Calculated mean nearest-neighbour distances across crystals of space group I4/mmm

We run GPAW with LDA on 9 crystals of space group I4/mmm and report their calculated mean nearest-neighbour distances in the table. The mean atomic mass does not come from the calculations but follows from the formula.

| crystal | mean atomic mass (u) | mean nearest-neighbour distance (Å) |
|---|---|---|
| CaC2 | 21 | 1.674 |
| BaO2 | 56 | 1.842 |
| Ca2ZnN2 | 35 | 2.016 |
| BaFe2P2 | 62 | 2.387 |
| KRh2P2 | 61 | 2.511 |
| BaCu2S2 | 66 | 2.514 |
| CaPd2Si2 | 62 | 2.544 |
| NaZn2Ga2 | 59 | 2.610 |
| CdAg3 | 109 | 2.861 |

- A higher mean atomic mass tends to go with a larger mean nearest-neighbour distance in this set.
- BaFe2P2 and NaZn2Ga2 run against this tendency: BaFe2P2 has the higher mean atomic mass of the two (62 u against 59 u), yet its mean nearest-neighbour distance, 2.387 Å, is smaller than that of NaZn2Ga2, 2.610 Å.
- The mean nearest-neighbour distance reaches its maximum for CdAg3 (2.861 Å) and its minimum for CaC2 (1.674 Å).